Computed outward shift of the neighbours and defect formation energy for point defects in crystals that contain nickel

The table below lists the outward shift of the neighbours and defect formation energy of 14 point defects in crystals that contain nickel, calculated with MACE-MPA-0 in MACE 0.3.16.

```
crystal     crystal structure                                                       defect  mean outward shift of neighbours (Å)  defect formation energy (eV)
CoNiPt2                  Cmmm                   Pt vacancy (site 1 of 2), cell of 31 atoms                                −0.060                         1.816
AlNi                CsCl type                          Al-on-Ni antisite, cell of 32 atoms                                 0.099                         3.240
ZrZn3Ni2               P6/mmm                          Ni-on-Zn antisite, cell of 36 atoms                                −0.036                         0.022
ZrNi3                P6_3/mmc                                 Zr vacancy, cell of 23 atoms                                −0.068                         2.588
Al4Ni2AgRu             P4/mmm                                 Ag vacancy, cell of 31 atoms                                −0.135                         0.048
Li2InNi                 F-43m  In-on-Li antisite (next to 4 In and 4 Li), cell of 32 atoms                                 0.103                         0.474
Al3Ni2                  P-3m1                                 Ni vacancy, cell of 29 atoms                                −0.003                         1.898
NiSbS                   P2_13                           S-on-Sb antisite, cell of 24 atoms                                −0.190                         0.752
CeNiAs               P6_3/mmc                                 Ce vacancy, cell of 23 atoms                                 0.030                         3.373
NiPt                   P4/mmm                                 Pt vacancy, cell of 31 atoms                                −0.054                         1.662
YNi2Si2                I4/mmm                                 Si vacancy, cell of 24 atoms                                 0.033                         2.961
Ni3W2Si              P6_3/mmc                          Si-on-Ni antisite, cell of 36 atoms                                −0.003                        −0.659
CoNi                     R-3m                                 Ni vacancy, cell of 31 atoms                                −0.027                         1.755
Al2CoNi3                 P4mm            Al-on-Ni antisite (site 1 of 3), cell of 24 atoms                                 0.055                        −0.386
```

Among these crystals, the S-on-Sb antisite in NiSbS has the smallest outward shift of the neighbours (−0.190 Å) and the In-on-Li antisite in Li2InNi the largest (0.103 Å). Knowing the defect formation energy of a crystal here tells you little about its outward shift of the neighbours.

All defects here are neutral. Their energies assume that atoms are exchanged with the pure elements.